# Log entry, cerium-doped crystals: change in volume per atom, gap between filled and empty levels and distance to the site's neighbours

The table below lists the change in volume per atom, gap between filled and empty levels and distance to the site's neighbours of 6 cerium-doped crystals, all calculated with r2SCAN in VASP 6.6.1.

| crystal | crystal structure | defect | change in volume (%) | gap between filled and empty levels (eV) | mean distance to neighbours (Å) |
|---|---|---|---|---|---|
| Ge3As4 | I-43d | Ce-doped, cell of 28 atoms | 2.080 | 0.23 | 2.884 |
| Sn3N4 | Fd-3m | Ce-doped, cell of 28 atoms | 2.520 | 0.67 | 2.320 |
| HfO2 | P4_2/nmc | Ce-doped, cell of 24 atoms | 2.859 | 2.37 | 2.254 |
| Al2O3 | R-3c | Ce-doped, cell of 40 atoms | 5.097 | 1.13 | 2.306 |
| Si5GeN8 | Cc | Ce-doped, cell of 28 atoms | 5.107 | 1.87 | 2.174 |
| Si3N4 | Fd-3m | Ce-doped, cell of 28 atoms | 8.276 | 1.98 | 2.192 |

Of all the entries, Ce-doped HfO2 has the largest gap between filled and empty levels, at 2.37 eV, and Ce-doped Ge3As4 has the smallest, at 0.23 eV. On the whole, the gap between filled and empty levels goes down as the distance to the site's neighbours goes up. Expect some exceptions. Take Ce-doped HfO2 (distance to the site's neighbours 2.254 Å, gap between filled and empty levels 2.37 eV) and Ce-doped Si5GeN8 (distance to the site's neighbours 2.174 Å, gap between filled and empty levels 1.87 eV). The first has the larger distance to the site's neighbours, but its gap between filled and empty levels is larger, which goes against the trend.